On the density, degree of spin polarisation near the Fermi level and formation energy of crystals of three elements

The table below collects the density, degree of spin polarisation near the Fermi level and formation energy of 7 crystals of three elements, all of which were calculated with PBE in VASP.

\begin{tabular}{lrrrr}
\hline
crystal & structure & density (g/cm³) & degree of spin polarisation (\%) & formation energy (eV/atom) \\
\hline
CsTiCl3 & P6\_3/mmc & 3.33 & 87 & -1.727 \\
MnInO3 & P6\_3/mmc & 6.01 & 36 & -1.626 \\
Al2Co2Ag & I4/mmm & 6.84 & 51 & -0.205 \\
CrNiTe2 & Imm2 & 7.48 & 10 & -0.077 \\
MnFe2Ni & P2/m & 8.60 & 26 & 0.103 \\
Co2AgRu & P3m1 & 10.10 & 9 & 0.301 \\
CoRhRu2 & P-6m2 & 11.50 & 3 & 0.087 \\
\hline
\end{tabular}

Within this set, CsTiCl3 has the highest degree of spin polarisation near the Fermi level, at 87 %, whereas CoRhRu2 has the lowest degree of spin polarisation near the Fermi level, at 3 %. In most cases, a crystal whose density is higher than that of another has the lower degree of spin polarisation near the Fermi level of the two, though some pairs depart from this pattern. The comparison between Al2Co2Ag and MnInO3 does not fit this picture. The density of Al2Co2Ag is 6.84 g/cm³, higher than the 6.01 g/cm³ of MnInO3, but the degree of spin polarisation near the Fermi level of Al2Co2Ag is higher, at 51 % compared with 36 %. PBE usually gives volumes slightly larger than measured, and so densities that are slightly too low.